**Films that contain cobalt compared by surface energy, density of states near the Fermi level, mean nearest-neighbour distance and maximum atomic spin moment**

For 9 films that contain cobalt we calculated the surface energy, density of states near the Fermi level, mean nearest-neighbour distance and maximum atomic spin moment with PBEsol, using the unnamed code. The results are collected in the table below.

```
crystal         crystal structure    film  surface energy (J/m²)  DOS within 0.2 eV of the Fermi level (states/eV per atom)  mean nearest-neighbour distance (Å)  max. spin moment of an atom (μB)
MnCo2Si(110)              Heusler   5.9 Å                   2.49                                                      0.840                                2.350                              3.21
FeCo8(100)                 I4/mmm  14.8 Å                   2.97                                                      1.097                                2.395                              2.57
CoNiPd(11-20)                P3m1   6.5 Å                   2.17                                                      1.181                                2.395                              1.99
CoNiCu(100)                  I4mm   3.7 Å                   2.52                                                      1.286                                2.327                              1.83
CoCu5Pt(010)                   Cm   5.2 Å                   2.03                                                      0.678                                2.396                              1.79
CoCu2Ag(11-20)              P-6m2   6.5 Å                   1.54                                                      0.706                                2.443                              1.75
CoNiPtRu(110)                P4mm   7.4 Å                   2.79                                                      1.509                                2.465                              1.55
Al2CoCu(110)               P4/mmm  10.1 Å                   1.78                                                      0.487                                2.440                              0.49
TaAlCo2(110)              Heusler   8.3 Å                   2.41                                                      0.855                                2.459                              0.00
```

The table shows a positive tendency between density of states near the Fermi level and surface energy. A higher density of states near the Fermi level mostly comes with a higher surface energy. A counterexample: CoNiPd(11-20) (density of states near the Fermi level 1.181 states/eV per atom, surface energy 2.17 J/m²) and MnCo2Si(110) (density of states near the Fermi level 0.840 states/eV per atom, surface energy 2.49 J/m²). The density of states near the Fermi level of CoNiPd(11-20) is higher, yet its surface energy is lower. The highest surface energy in the table belongs to FeCo8(100), and the lowest surface energy belongs to CoCu2Ag(11-20). The 4 crystals that contain copper have a mean surface energy of 1.97 J/m². The others average 2.57 J/m².